**Calculated elastic constant C12, elastic constant C33, volume per atom and maximum zone-centre phonon frequency without LO shift for crystals that contain titanium**

For 17 crystals that contain titanium, the elastic constant C12, elastic constant C33, volume per atom and maximum zone-centre phonon frequency without LO shift given here come from SevenNet-l3i5 calculations run in SevenNet.

```
crystal             C12 (GPa)  C33 (GPa)  volume per atom (Å³)  max. phonon at Γ, no LO shift (cm⁻¹)
TiCu (R-3m)            102.67      145.9                 14.93                                   172
Zr4Ti4CdAg3 (I4mm)      69.81      156.0                 19.66                                   213
BaTiSe3 (P3m1)          48.38       58.1                 27.54                                   258
Ti2MnCo (P4/mmm)       169.31      297.5                 13.17                                   267
TiNbCo8Mo2 (P3m1)      175.87      341.9                 12.31                                   387
ScTi2BiO6 (R3)         133.76      159.0                 11.92                                   498
Hf2TiNbN4 (I-4m2)      196.39      485.8                 11.08                                   516
HfTiSiC (R3m)          106.91      267.6                 14.35                                   569
TiNb2N3 (P-3m1)        187.22      406.1                 10.59                                   572
HfTiO2 (P-6)           160.04      456.5                 11.25                                   590
Sc3TiO6 (P-62m)         78.22      292.9                 14.33                                   600
HfTi3CN3 (P4mm)        200.90      470.5                 10.40                                   627
Ti3V3Al2C4 (P-3m1)     125.75      184.1                 12.00                                   711
NaLaTi2O6 (P4/mmm)      91.95      304.6                 11.96                                   752
TiAl2PbO6 (P-3m1)      100.36      290.7                 11.68                                   762
Mg2ZrTiO6 (P4/mmm)     162.11      318.0                 12.70                                   886
Zr2TiSiO8 (I-4m2)       88.55      390.8                 12.00                                   914
```

A higher elastic constant C33 generally goes with a higher elastic constant C12 across these crystals. The tendency does not hold for Zr2TiSiO8 and ScTi2BiO6. With a higher elastic constant C33 (390.8 GPa against 159.0 GPa), Zr2TiSiO8 still has a lower elastic constant C12 (88.55 GPa against 133.76 GPa). Similar elastic constants C33 (156.0 GPa for Zr4Ti4CdAg3, 159.0 GPa for ScTi2BiO6) come here with clearly different elastic constants C12, 69.81 GPa and 133.76 GPa.